This brief covers 14 point defects in crystals that contain lanthanum. Their distance to the site's neighbours, change in volume per atom and gap between filled and empty levels were calculated with r2SCAN, run in the unnamed code.

```
crystal,crystal structure,defect,mean distance to neighbours (Å),change in volume (%),gap between filled and empty levels (eV)
LaCO,C2/m,"Y-doped, cell of 24 atoms",2.3141,-2.35,3.358
La2MgMnO6,R-3,"Li-doped, cell of 40 atoms",2.0376,-0.72,0.000
La3SbO3,C2/m,"Si-doped, cell of 28 atoms",3.7906,-0.55,0.000
La2Ti2O7,Fd-3m,"V-doped, cell of 44 atoms",1.9697,-0.31,0.720
LiLa2FeO6,R-3,"Sr-doped, cell of 40 atoms",2.6790,-0.12,0.000
Ba2LaRuO6,P-1,"Ir-doped, cell of 40 atoms",1.9671,0.16,0.092
La2Zn2SbAsO2,P4mm,12.5% Ga,2.8343,0.52,0.000
RbLaS2,R-3m,"P-doped, cell of 28 atoms",2.9939,0.69,0.577
La3Au3Bi4,I-43d,"Cd-doped, cell of 40 atoms",3.1227,0.80,0.000
LaAlO3,R-3c,"Zn-doped, cell of 70 atoms",2.0041,0.96,0.000
LaYO3,P-3m1,16.7% F,2.3202,1.07,0.000
LaVO4,P2_1/c,"Ta-doped, cell of 24 atoms",1.8589,1.76,3.858
LaClO,P4/nmm,"I-doped, cell of 48 atoms",3.5943,1.85,4.411
LaGaS2O,Pbcm,"P-doped, cell of 40 atoms",2.2551,3.61,0.500
```

Of all the entries, P-doped LaGaS2O has the largest change in volume per atom, at 3.61 %. The smallest change in volume per atom, -2.35 %, is found for Y-doped LaCO. The data show no evident relation between the gap between filled and empty levels and the change in volume per atom.